### Crystals that contain oxygen: band gap and Young's modulus

Each row is one of 16 crystals that contain oxygen, with its calculated band gap and Young's modulus. The method was PBEsol, and the program was the unnamed code.

| crystal | band gap (eV) | Young's modulus (GPa) |
|---|---|---|
| LiAl5O8 (Pmna) | 4.9 | 301.61 |
| ZrHfO4 (Cmmm) | 3.7 | 257.05 |
| Ge2N2O (Cmc2_1) | 2.8 | 143.12 |
| Mg3ZnO4 (P-43m) | 2.7 | 118.32 |
| Ca2MgHg3O6 (C2/m) | 2.3 | 59.46 |
| Sc2InCu3O6 (C2/m) | 1.8 | 111.60 |
| Ti2GeSnO8 (Pmmm) | 1.4 | 276.26 |
| BaSrZrPdO6 (F-43m) | 1.3 | 239.35 |
| MgZn4O5 (Imm2) | 1.0 | 111.14 |
| Sr2ScNbO6 (P4/mmm) | 0.8 | 227.83 |
| Th4SeS3O4 (I4mm) | 0.8 | 176.35 |
| Sr2NbAlO6 (P4/mmm) | 0.5 | 281.41 |
| AlIrO4 (I4_1md) | 0.0 | 313.93 |
| MgZnCdSnO4 (Pmmm) | 0.0 | 140.09 |
| CaRu2O6 (P-31m) | 0.0 | 113.86 |
| Ca2VMnO6 (P4/mmm) | 0.0 | 271.15 |

Across these rows, Young's modulus and band gap vary without a clear pattern.